**Formation energy and minimum direct gap of crystals of space group Pmm2 that contain oxygen**

For 10 crystals of space group Pmm2 that contain oxygen, the formation energy and minimum direct gap were calculated with PBEsol in VASP and collected in the table below.

| crystal | formation energy (eV/atom) | minimum direct gap (eV) |
|---|---|---|
| Hf3TiO8 | -3.4699 | 2.853 |
| Sr2LaNbO6 | -2.9950 | 2.673 |
| Zr4SeO7 | -3.1576 | 1.158 |
| W3SeO12 | -1.6755 | 1.029 |
| Nb2CuBiO6 | -1.8670 | 0.378 |
| SrSn2PbO6 | -1.9317 | 2.130 |
| LaTaSn2O6 | -2.2866 | 1.237 |
| Sr2ZrHfO6 | -3.4185 | 3.775 |
| Nb2AgBiO6 | -1.9075 | 0.352 |
| HfTiW2O10 | -2.6002 | 0.386 |

Of the crystals listed, W3SeO12 had the highest formation energy, -1.6755 eV/atom, and Hf3TiO8 had the lowest formation energy, -3.4699 eV/atom. The crystals with the higher formation energy generally had the smaller minimum direct gap.

An exception was W3SeO12: its formation energy of -1.6755 eV/atom was higher than the -1.9075 eV/atom of Nb2AgBiO6, yet its minimum direct gap, 1.029 eV, was larger than that of Nb2AgBiO6, 0.352 eV. A mean formation energy of -3.1629 eV/atom was found for the 3 crystals that contain hafnium, compared with -2.2601 eV/atom for the remainder. The formation energy was almost equal for SrSn2PbO6 (-1.9317 eV/atom) and Nb2AgBiO6 (-1.9075 eV/atom), whereas the minimum direct gap was distinctly different (2.130 eV and 0.352 eV).